## Calculated density and formation energy of crystals of space group R-3m that contain nitrogen

For 6 crystals of space group R-3m that contain nitrogen we compute the density and formation energy with rSCAN, using VASP 6.6.1, and collect the results in the table below.

| crystal | density (g/cm³) | formation energy (eV/atom) |
|---|---|---|
| Ba2NCl | 4.867 | -1.591 |
| NaTaN2 | 8.126 | -1.152 |
| RbTaN2 | 8.389 | -0.932 |
| Hf3Ge3N8 | 8.797 | -0.901 |
| Si3Ge3N8 | 5.408 | -0.651 |
| Ge3Sn3N8 | 7.042 | 0.037 |

We find no clear connection between the density and the formation energy of these crystals. Ge3Sn3N8 shows the highest formation energy in the table (0.037 eV/atom), while Ba2NCl shows the lowest (-1.591 eV/atom).